## Transverse speed of sound, formation energy, mean nearest-neighbour distance and elastic constant C33 of crystals that contain tungsten, calculated values

For 14 crystals that contain tungsten, the transverse speed of sound, formation energy, mean nearest-neighbour distance and elastic constant C33 were computed with PET-OMat-S in UPET 0.3.1. The table shows them.

| crystal | structure | transverse speed of sound (km/s) | formation energy (eV/atom) | mean nearest-neighbour distance (Å) | C33 (GPa) |
|---|---|---|---|---|---|
| TaW2N3 | P-6m2 | 3.1 | -0.5265 | 2.20 | 562 |
| TiNbWC2 | R3m | 3.7 | -0.5029 | 2.15 | 401 |
| TiVWC2 | R3m | 3.8 | -0.4883 | 2.10 | 415 |
| CrWP2 | P3m1 | 3.8 | -0.4392 | 2.38 | 446 |
| NbWMoSi6 | I4mm | 4.5 | -0.4188 | 2.63 | 426 |
| WP | WC type | 3.4 | -0.4159 | 2.47 | 542 |
| WP | I4_1md | 3.0 | -0.3720 | 2.47 | 324 |
| NbWC | P3m1 | 3.2 | -0.2960 | 2.15 | 436 |
| Hf3Fe8W | P3m1 | 2.4 | -0.2100 | 2.54 | 253 |
| TiTaCo9W | P3m1 | 3.3 | -0.1992 | 2.52 | 440 |
| TiAlWMo | P4mm | 2.9 | -0.1932 | 2.73 | 212 |
| TaNi6W | P-6m2 | 2.8 | -0.1828 | 2.53 | 390 |
| AlWMo | I4mm | 2.7 | -0.0767 | 2.70 | 251 |
| Cu5W | P6_322 | 2.1 | 0.3327 | 2.59 | 253 |

The formation energy is highest for Cu5W (0.3327 eV/atom) and lowest for TaW2N3 (-0.5265 eV/atom). As a tendency, a higher transverse speed of sound goes with a lower formation energy. Not every pair follows the tendency. NbWMoSi6 has a higher transverse speed of sound than TaW2N3 (4.5 km/s against 3.1 km/s), yet its formation energy of -0.4188 eV/atom is higher than the -0.5265 eV/atom of TaW2N3. These results say nothing about whether every crystal here can be made, and some exist only on paper.